Calculated density and volume per atom for crystals of three elements

Listed below are 9 crystals of three elements. Their density and volume per atom were calculated in VASP with BLYP. Unlike the other columns, mean atomic mass follows directly from the formula.

| crystal | density (g/cm³) | volume per atom (Å³) | mean atomic mass (u) |
|---|---|---|---|
| Ca2MgN2 (C2/m) | 2.16 | 20.4 | 26 |
| RbNiCl3 (P6_3/mmc) | 2.98 | 27.9 | 50 |
| KFeF3 (cubic perovskite) | 3.41 | 14.8 | 30 |
| CsCaF3 (cubic perovskite) | 3.85 | 19.8 | 46 |
| CsSnI3 (cubic perovskite) | 3.88 | 54.1 | 126 |
| Sr3SnO (Pm-3m) | 4.58 | 28.8 | 80 |
| Li2RuN2 (P-3m1) | 5.15 | 9.2 | 29 |
| SrVO3 (cubic perovskite) | 5.21 | 11.9 | 37 |
| BaZrO3 (cubic perovskite) | 5.86 | 15.7 | 55 |

- Crystals with a larger volume per atom mostly have a higher mean atomic mass.
- For Ca2MgN2 the volume per atom is larger than for SrVO3 (20.4 Å³, 11.9 Å³), but the mean atomic mass is lower (26 u, 37 u).
- The largest volume per atom belongs to CsSnI3 at 54.1 Å³, the smallest volume per atom to Li2RuN2 at 9.2 Å³.